Using the unnamed code with r2SCAN, we computed the formation energy and lattice parameter a of 10 crystals of space group I-42m that contain selenium. The results are listed in the table. The mean atomic mass in the table was not a result of the calculations but followed directly from the formula of each crystal.

| crystal | formation energy (eV/atom) | a (Å) | mean atomic mass (u) |
|---|---|---|---|
| Zr3HfSe8 | -1.278 | 6.556 | 90 |
| Mg2GaCuSe4 | -0.994 | 5.778 | 62 |
| HfZnCu2Se4 | -0.746 | 5.718 | 86 |
| AlCd2AuSe4 | -0.667 | 6.015 | 96 |
| TiFeCu2Se4 | -0.584 | 5.645 | 68 |
| CdAg2SiSe4 | -0.438 | 5.833 | 84 |
| ZnCu2PbSe4 | -0.412 | 5.787 | 89 |
| FeCu2SnSe4 | -0.357 | 5.726 | 77 |
| ZnAu2SnSe4 | -0.271 | 5.835 | 112 |
| Cu2AgSbSe4 | -0.208 | 5.849 | 84 |

When the crystals were compared, those with a larger lattice parameter a mostly also had a higher mean atomic mass. Cu2AgSbSe4 and ZnCu2PbSe4 went against this. With 5.849 Å, Cu2AgSbSe4 had a larger lattice parameter a than ZnCu2PbSe4, which had 5.787 Å. Even so, the mean atomic mass of Cu2AgSbSe4, 84 u, was lower than that of ZnCu2PbSe4, 89 u.